The basal-plane product of resistivity and mean free path, basal-plane Drude plasma energy and volume per atom of 10 crystals that contain zirconium are given below. These values come from calculations with r2SCAN in the unnamed code.

| crystal | structure | basal-plane product of resistivity and mean free path (×10⁻¹⁶ Ω m²) | basal-plane Drude plasma energy (eV) | volume per atom (Å³) |
|---|---|---|---|---|
| LuZrN2 | R-3m | 11.2 | 6.461 | 12.5 |
| ZrHfAsC | P3m1 | 11.9 | 3.845 | 16.2 |
| ZrTiSi | P4/nmm | 9.9 | 4.162 | 17.6 |
| ZrTaAl2 | P4/mmm | 11.3 | 5.364 | 17.8 |
| ZrTa2C3 | P-3m1 | 10.6 | 6.251 | 11.7 |
| Zr2CN | P-3m1 | 22.9 | 3.653 | 12.6 |
| ZrGeSb | P4/nmm | 13.8 | 5.186 | 21.2 |
| Zr2Hf2O | P4/mmm | 11.3 | 4.702 | 18.5 |
| ZrAs | R3m | 46.5 | 1.853 | 20.5 |
| Zr2HfCN2 | P-3m1 | 9.2 | 6.786 | 12.3 |

There is a general trend between the basal-plane Drude plasma energy and the basal-plane product of resistivity and mean free path. It is not strict, but a higher basal-plane Drude plasma energy mostly means a smaller basal-plane product of resistivity and mean free path. ZrTaAl2 and ZrTiSi run against this tendency. Although ZrTaAl2 has the higher basal-plane Drude plasma energy (5.364 eV, compared with 4.162 eV for ZrTiSi), its basal-plane product of resistivity and mean free path of 11.3 ×10⁻¹⁶ Ω m² is larger than the 9.9 ×10⁻¹⁶ Ω m² of ZrTiSi.